Listed are 11 crystals that contain tellurium and their density, density of states near the Fermi level and volume per atom. The calculations used PBE and were carried out in SIESTA.

| crystal | structure | density (g/cm³) | DOS within 0.2 eV of the Fermi level (states/eV per atom) | volume per atom (Å³) |
|---|---|---|---|---|
| Hg3Te2Se | C222 | 8.41 | 0.029 | 30.81 |
| Ag6TeC | P-6m2 | 8.19 | 0.269 | 19.95 |
| Pd2Te2SeS | Pm | 7.26 | 0.438 | 22.07 |
| InTe | rock salt | 6.37 | 0.513 | 31.59 |
| SnTe | WC type | 6.04 | 0.379 | 33.85 |
| BeTe | rock salt | 6.03 | 0.252 | 18.81 |
| YAg2Te2F | Cmmm | 6.02 | 0.208 | 26.61 |
| BeTe | NiAs type | 5.75 | 0.117 | 19.73 |
| Y2PTe2S | P-3m1 | 5.49 | 0.985 | 25.00 |
| Mg3SnTe2Se2 | Pmmm | 4.79 | 0.064 | 26.19 |
| Na6SiTe | P-6m2 | 2.07 | 0.225 | 29.47 |

The density does not follow the density of states near the Fermi level in any consistent way here. The density of states near the Fermi level ranges from 0.029 states/eV per atom for Hg3Te2Se to 0.985 states/eV per atom for Y2PTe2S.

Volumes calculated with PBE tend to be slightly larger than measured ones. Densities therefore come out slightly too low.